### Crystals that contain selenium, mean nearest-neighbour distance and density

The table lists the mean nearest-neighbour distance and density of 10 crystals that contain selenium, calculated with PET-OMAD-S in UPET. Unlike the other columns, the mean atomic mass is fixed by the chemical formula.

```
crystal,structure,mean nearest-neighbour distance (Å),density (g/cm³),mean atomic mass (u)
Be2SeS,P-4m2,2.14,3.459,32.3
Sn2Se6C,C222,2.24,4.051,80.4
Zn5SeS4,R3m,2.33,4.474,53.4
Zn5Se4S,R3m,2.40,5.160,67.5
RbInSe2,R-3m,2.94,5.269,89.6
GeSe2,rutile,2.51,5.477,76.9
In2CdSe4,I-4,2.61,5.532,94.0
As2Se,I4_1/amd,2.62,6.064,76.3
ZnSe2,Pa-3,2.46,6.108,74.4
Pb3SeS2,Immm,2.95,7.949,127.4
```

- The density ranges from 3.459 g/cm³ for Be2SeS to 7.949 g/cm³ for Pb3SeS2.
- The density and the mean nearest-neighbour distance tend to rise together.
- An exception: ZnSe2, with a higher density than RbInSe2 (6.108 g/cm³ against 5.269 g/cm³), has a mean nearest-neighbour distance of 2.46 Å, which is smaller than the 2.94 Å of RbInSe2.